### Computed formation energy and mean nearest-neighbour distance for a set of crystals that contain aluminium

The formation energy and mean nearest-neighbour distance shown for these 13 crystals that contain aluminium are calculated values, obtained with PBE in Quantum ESPRESSO. No calculation is behind the mean atomic mass. The formula of each crystal determines it.

```
crystal     structure  formation energy (eV/atom)  mean atomic mass (u)  mean nearest-neighbour distance (Å)
TiNbAl2          R-3m                      -0.147                  48.7                               2.8768
ScAl3N4         Pm-3m                      -1.232                  22.7                               2.1096
TaAl2Ni       Heusler                      -0.053                  73.4                               2.6758
TiAl             R-3m                      -0.195                  37.4                               2.8664
Y3AlN4           R-3m                      -1.437                  43.7                               2.3427
AlWN2        P6_3/mmc                      -0.501                  59.7                               2.0814
AlIn3           P-6m2                       0.109                  92.9                               3.1383
AlB5P6             Cm                      -0.315                  22.2                               2.0009
TiAlBi2O6      P4/mmm                      -1.965                  58.9                               2.0755
AlIn5As6           Cm                      -0.272                  87.6                               2.6103
Al2BSbAs2          Cm                      -0.047                  56.1                               2.2835
AlCd3          P4/mmm                       0.092                  91.1                               3.0699
Al3Pb      Cu3Au type                       0.287                  72.0                               3.1233
```

Where the formation energy is higher, the mean nearest-neighbour distance is usually larger too. The rule does not hold for every pair. AlB5P6 has a higher formation energy than Y3AlN4 (-0.315 eV/atom against -1.437 eV/atom), yet a smaller mean nearest-neighbour distance (2.0009 Å against 2.3427 Å). Comparing Al2BSbAs2 with TiAl gives one more exception. The higher formation energy belongs to Al2BSbAs2, at -0.047 eV/atom against -0.195 eV/atom, but its mean nearest-neighbour distance of 2.2835 Å is still smaller than the 2.8664 Å of TiAl.